The table lists the maximum gap near the Fermi level, defect formation energy and maximum shift of a host atom of 12 tellurium vacancies, calculated with r2SCAN in the unnamed plane-wave code.

| crystal | crystal structure | defect | max. gap near the Fermi level (eV) | defect formation energy (eV) | max. shift of a host atom (Å) |
|---|---|---|---|---|---|
| MgZn4Te5 | R3m | Te vacancy (site 3 of 5), cell of 29 atoms | 1.58 | 3.48 | 0.5 |
| Mg2ZnCdTe4 | Cm | Te vacancy (next to 3 Mg and 1 Zn), cell of 31 atoms | 1.39 | 3.85 | 0.8 |
| Bi5SbTe9 | – | Te vacancy (site 7 of 9), sheet, cell of 29 atoms | 0.85 | 1.56 | 0.4 |
| Zn3Cd2Te2S3 | R3m | Te vacancy (site 2 of 2), cell of 29 atoms | 1.17 | 3.19 | 1.0 |
| Zn2TeSe | P-4m2 | Te vacancy, cell of 31 atoms | 1.78 | 3.16 | 0.8 |
| MgZn5Te3S3 | Pm | Te vacancy (site 2 of 3), cell of 23 atoms | 1.58 | 3.11 | 0.8 |
| Bi2Sb4Te9 | – | Te vacancy (site 8 of 9), sheet, cell of 29 atoms | 0.77 | 1.41 | 0.4 |
| AgInTe2 | P-4m2 | Te vacancy, cell of 31 atoms | 0.38 | 2.15 | 0.7 |
| Mg2TeS | P3m1 | Te vacancy, cell of 35 atoms | 1.84 | 3.14 | 0.9 |
| Zn4Cd2Te3S3 | Cm | Te vacancy (site 1 of 3), cell of 35 atoms | 1.51 | 2.77 | 1.2 |
| Zn3CdHg3Te7 | R3m | Te vacancy (site 2 of 7), cell of 41 atoms | 0.27 | 1.85 | 1.0 |
| Zn2BeTeSe2 | P3m1 | Te vacancy, cell of 23 atoms | 1.94 | 3.94 | 1.4 |

A higher defect formation energy mostly goes with a larger maximum gap near the Fermi level, though not in every case. Exceptions exist. One is the Te vacancy in Mg2ZnCdTe4, whose defect formation energy of 3.85 eV is higher than the 3.14 eV of the Te vacancy in Mg2TeS, while its maximum gap near the Fermi level of 1.39 eV is smaller than the 1.84 eV of the Te vacancy in Mg2TeS. The same kind of exception is seen for the Te vacancy in Zn3Cd2Te2S3 relative to the Te vacancy in MgZn5Te3S3. The defect formation energy of the Te vacancy in Zn3Cd2Te2S3 is higher at 3.19 eV versus 3.11 eV, yet its maximum gap near the Fermi level of 1.17 eV is smaller than the 1.58 eV found for the Te vacancy in MgZn5Te3S3. Averaged over the 8 crystals that contain zinc, the defect formation energy is 3.17 eV, against 2.06 eV for the rest. Only neutral defects are considered, and the pure elements serve as the reservoir for exchanged atoms.